Computed volume per atom, formation energy and maximum zone-centre phonon frequency without LO shift of crystals of four elements

We calculated volume per atom, formation energy and maximum zone-centre phonon frequency without LO shift for 9 crystals of four elements with SevenNet-l3i5+D3(BJ) in SevenNet, and the results are collected in the table below. Keep in mind that the mean atomic mass is taken from the formula rather than calculated.

```
crystal                volume per atom (Å³)  formation energy (eV/atom)  mean atomic mass (u)  max. phonon at Γ, no LO shift (cm⁻¹)
AlGa2As3N6 (Cm)                        13.3                       −0.24                    40                                   824
Cd3Sn3Se5S (P3m1)                      31.8                       −0.39                    93                                   233
InAgH4O4 (P2/m)                        10.1                       −0.96                    29                                  3729
Hf2PS2Cl (Pm)                          22.0                       −1.43                    81                                   343
La2In2N3F3 (Pm)                        16.1                       −1.78                    61                                   615
ScGaCu2O4 (P-3m1)                      11.9                       −1.84                    38                                   748
LaTaPb2O6 (C2/m)                       15.5                       −2.37                    83                                   735
Na2La2Zr3O10 (I4/mmm)                  14.8                       −3.05                    45                                   797
Ba7CaHf8O24 (Pm-3m)                    14.5                       −3.46                    70                                   818
```

There is no obvious pattern connecting formation energy with mean atomic mass in the table. Crystals that contain oxygen (5 of them) average −2.34 eV/atom in formation energy, compared with −0.96 eV/atom for the remainder. The highest formation energy in the table belongs to AlGa2As3N6, at −0.24 eV/atom, and the lowest to Ba7CaHf8O24, at −3.46 eV/atom.

One caveat: not all of these crystals are known to be makeable, and calculations of this kind do not settle that. Some are paper-only.